# Bismuth-doped crystals: calculated density of states near the Fermi level and maximum atomic spin moment

The table below lists the density of states near the Fermi level and maximum atomic spin moment of 10 bismuth-doped crystals, calculated with PBEsol in VASP.

```
crystal     crystal structure                             defect  DOS within 0.4 eV of the Fermi level (states/eV per atom)  max. spin moment of an atom (μB)
MnCuSb                  I-4m2         Bi-doped, cell of 24 atoms                                                      0.407                              3.85
MnTe2                    Pa-3         Bi-doped, cell of 24 atoms                                                      0.820                              3.28
Cr4InCuSe8              F-43m         Bi-doped, cell of 28 atoms                                                      0.245                              2.94
Cr2CuSe4               spinel         Bi-doped, cell of 28 atoms                                                      0.306                              2.86
UOs2Si2                I4/mmm         Bi-doped, cell of 40 atoms                                                      1.213                              1.64
TiVTe4                      –  Bi-doped, sheet, cell of 36 atoms                                                      0.666                              1.26
CaRuPb2O6                 R-3         Bi-doped, cell of 30 atoms                                                      0.389                              1.25
VO2                  P4_2/mnm         Bi-doped, cell of 24 atoms                                                      0.443                              1.03
KLaMoO4                P4/nmm         Bi-doped, cell of 28 atoms                                                      0.280                              0.89
CoNiO2                   R-3m         Bi-doped, cell of 28 atoms                                                      0.635                              0.49
```

No clear relation between density of states near the Fermi level and maximum atomic spin moment shows up in this table. Among the crystals that contain copper, 3 in number, the mean density of states near the Fermi level is 0.319 states/eV per atom, against 0.635 states/eV per atom among the others. Bi-doped UOs2Si2 has the highest density of states near the Fermi level in the set, at 1.213 states/eV per atom, while the lowest density of states near the Fermi level belongs to Bi-doped Cr4InCuSe8, at 0.245 states/eV per atom.